## Calculated minimum direct gaps of crystals that contain germanium

The table lists the minimum direct gaps of 13 crystals that contain germanium, calculated with HSE03 in VASP. Geometries come from a separate, earlier relaxation with PBE. Unlike the other columns, the mean atomic mass comes from the formula, not from the calculations.

| crystal | structure | minimum direct gap (eV) | mean atomic mass (u) |
|---|---|---|---|
| Si2GeO6 | C2 | 6.39 | 25 |
| SiGeO4 | P6_3mc | 5.74 | 27 |
| CaMoGeO6 | P312 | 3.13 | 34 |
| GeO2 | P3_221 | 4.89 | 35 |
| HfSi2GeO8 | I-4m2 | 2.67 | 36 |
| ZrGeO4 | Cmmm | 2.67 | 38 |
| SrMoGeO6 | P312 | 3.05 | 39 |
| NaGe3P3 | Pmc2_1 | 1.87 | 48 |
| SiGe | Pmm2 | 1.02 | 50 |
| SiGe | Pmma | 1.06 | 50 |
| SiGe | Imm2 | 1.60 | 50 |
| SiGe2 | I-4m2 | 0.98 | 58 |
| SiGe7 | P3m1 | 0.39 | 67 |

The minimum direct gap ranges from 0.39 eV for SiGe7 to 6.39 eV for Si2GeO6. Crystals with a higher mean atomic mass tend to have a smaller minimum direct gap. One departure from this trend concerns SrMoGeO6 and HfSi2GeO8. Although the mean atomic mass of SrMoGeO6 is higher (39 u versus 36 u), its minimum direct gap is larger (3.05 eV versus 2.67 eV). The 7 crystals that contain oxygen have a mean minimum direct gap of 4.08 eV, the others one of 1.15 eV.